## Results for crystals that contain lead: mean nearest-neighbour distance, maximum zone-centre phonon frequency without LO shift and minimum direct gap

The following table gives the mean nearest-neighbour distance, maximum zone-centre phonon frequency without LO shift and minimum direct gap of 13 crystals that contain lead, as calculated in CP2K with PBE.

```
crystal             structure  mean nearest-neighbour distance (Å)  max. phonon at Γ, no LO shift (cm⁻¹)  minimum direct gap (eV)
Pb4SeS3                 Pm-3m                                3.033                                107.26                      0.4
PbZrO3       cubic perovskite                                2.274                                523.31                      2.4
Pb6Te5Se                 P2/m                                3.223                                116.08                      0.6
BaPbSO                    R3m                                2.784                                285.13                      1.9
SnPb6Se7                  R-3                                3.079                                127.60                      0.3
Sr2HfPbO6               Fm-3m                                2.246                                766.84                      2.2
HfNiPb           half-Heusler                                2.705                                203.96                      1.2
TlPbI3       cubic perovskite                                3.453                                 69.18                      1.3
CdPbTeSe                 P3m1                                2.858                                159.11                      1.0
CaTi2PbO6                I4mm                                1.986                                802.78                      2.2
Cs2Pb2I3Br3              Pmmm                                3.335                                108.29                      1.4
SrHfTiPbO6               Pmmm                                2.167                                774.04                      2.3
CaTi2PbO6               I-42m                                2.099                                772.81                      1.8
```

In most cases, a higher maximum zone-centre phonon frequency without LO shift goes together with a smaller mean nearest-neighbour distance. Comparing Pb6Te5Se with Pb4SeS3 shows an exception. The maximum zone-centre phonon frequency without LO shift of Pb6Te5Se is higher (116.08 cm⁻¹ against 107.26 cm⁻¹), while its mean nearest-neighbour distance is larger (3.223 Å against 3.033 Å). Of the crystals in the table, 3 contain titanium. Their mean maximum zone-centre phonon frequency without LO shift is 783.21 cm⁻¹, while the remaining crystals average 246.68 cm⁻¹. Of the crystals in the table, CaTi2PbO6 (I4mm) has the highest maximum zone-centre phonon frequency without LO shift, at 802.78 cm⁻¹, and TlPbI3 has the lowest, at 69.18 cm⁻¹. Whether all of these crystals can be made is not something these calculations can tell. Some of them are known only on paper.